# Electron affinity and minimum direct gap across films with (11-20) faces

For each of 12 films with (11-20) faces, the table shows the electron affinity and minimum direct gap. These are calculated values (HSEsol, VASP). The structures come from an earlier relaxation with PBEsol.

| crystal | crystal structure | film | electron affinity (eV) | minimum direct gap (eV) |
|---|---|---|---|---|
| Sc2AlGaN4(11-20) | P3m1 | 8.3 Å | 2.0 | 3.15 |
| NaBeAs(11-20) | P6_3/mmc | 7.6 Å | 2.8 | 2.30 |
| ScInN2(11-20) | P3m1 | 7.1 Å | 3.0 | 2.49 |
| CdPbTeSe(11-20) | R3m | 4.3 Å | 3.4 | 2.65 |
| Cd2HgTe2Se(11-20) | P3m1 | 4.5 Å | 3.4 | 2.43 |
| ZnHgS2(11-20) | P3m1 | 3.9 Å | 3.5 | 3.23 |
| Mg3P2(11-20) | P-3m1 | 6.2 Å | 3.7 | 1.29 |
| Al2InP3(11-20) | P3m1 | 7.9 Å | 4.1 | 2.25 |
| In20As3P15N2(11-20) | – | 10 Å, N at the surface | 4.1 | 1.39 |
| Hg2TeSe(11-20) | R3m | 6.7 Å | 4.3 | 1.33 |
| CdHgSeS(11-20) | R3m | 8.5 Å | 4.4 | 1.82 |
| CdO(11-20) | wurtzite | 7.2 Å | 5.1 | 1.89 |

Ordering the crystals by rising electron affinity puts them roughly in order of falling minimum direct gap. ZnHgS2(11-20) and NaBeAs(11-20) run the other way. The electron affinity of ZnHgS2(11-20), at 3.5 eV, is larger than the 2.8 eV of NaBeAs(11-20), yet the minimum direct gap of ZnHgS2(11-20) is larger, at 3.23 eV against 2.30 eV. Crystals that contain nitrogen (3 of them) average 3.0 eV in electron affinity, against 3.9 eV for the remainder.